Below are surface energy, band gap and ionisation energy of 12 films that contain oxygen, calculated with PBEsol using SIESTA 5.4.2.

```
crystal           crystal structure    film  surface energy (J/m²)  band gap (eV)  ionisation energy (eV)
SiGeO4(001)                    P2_1   7.0 Å                  1.569          3.008                    7.99
KLaHf2O6(100)                 I-42m   8.5 Å                  1.305          3.604                    5.74
ZnO(10-10)                 wurtzite  14.2 Å                  1.256          1.012                    5.75
LaTaO4(010)                    C2/c   5.7 Å                  1.250          4.050                    6.54
Li2NbBiO6(11-20)                R-3   7.8 Å                  1.142          0.945                    7.00
GaInO3(10-10)              P6_3/mmc  11.4 Å                  1.106          0.871                    6.00
InAgO2(11-20)                  R-3m   4.9 Å                  1.095          0.695                    5.07
Al2O3(100)                     C2/m   5.7 Å                  0.969          4.244                    7.13
Ta2O5(010)                     Pmmn  13.0 Å                  0.834          0.778                    5.39
NaHO(010)                    P2_1/m   6.8 Å                  0.485          2.982                    3.89
NaClO4(001)                    Cmcm   3.6 Å                  0.159          5.785                    7.21
CaSO4(110)                    F-43m   6.0 Å                  0.155          5.380                    7.33
```

SiGeO4(001) tops the table in surface energy with 1.569 J/m², while CaSO4(110) sits at the bottom with 0.155 J/m². Sorting by the band gap does not sort the surface energy in any clear way. The band gap of SiGeO4(001) and NaHO(010) is nearly the same, 3.008 eV vs 2.982 eV, while the surface energy is 1.569 J/m² vs 0.485 J/m².